This table holds calculated minimum direct gaps for 16 crystals of space group Cmcm. I ran the calculations in GPAW 26.7.0 at the PBE0@PBE level. I had relaxed the crystal structures with r2SCAN before these calculations. The column with the mean atomic mass is taken from the formula, not from the calculations.

```
crystal	mean atomic mass (u)	minimum direct gap (eV)
Ga2O3	37	3.84
Al2SiO5	20	8.40
BiPS4	61	2.96
WO3	58	3.71
MgHf2O5	58	7.30
CsNaCl2	57	6.87
BiPSe4	93	1.79
BiPO4	51	6.26
Si3Ge	39	1.68
ZrAl2O5	28	7.68
Y2HfO5	55	6.76
K2SeOF4	31	7.67
CaSO4	23	9.41
InI	121	2.43
K2TeOF4	37	7.40
MgSO4	20	8.78
```

No crystal here has a minimum direct gap above that of CaSO4 (9.41 eV) or below that of Si3Ge (1.68 eV). In most pairs of crystals, the one with the larger minimum direct gap has the lower mean atomic mass. I note MgHf2O5 and Si3Ge as one departure from the rule. The minimum direct gap of MgHf2O5 (7.30 eV) is larger than that of Si3Ge (1.68 eV), and still its mean atomic mass, 58 u, is higher than 39 u. The same break occurs between CsNaCl2 and Ga2O3, too. In my data CsNaCl2 has a minimum direct gap of 6.87 eV and Ga2O3 one of 3.84 eV, so the minimum direct gap of CsNaCl2 is larger. Even so, the mean atomic mass of CsNaCl2 comes out at 57 u, which is higher than the 37 u of Ga2O3.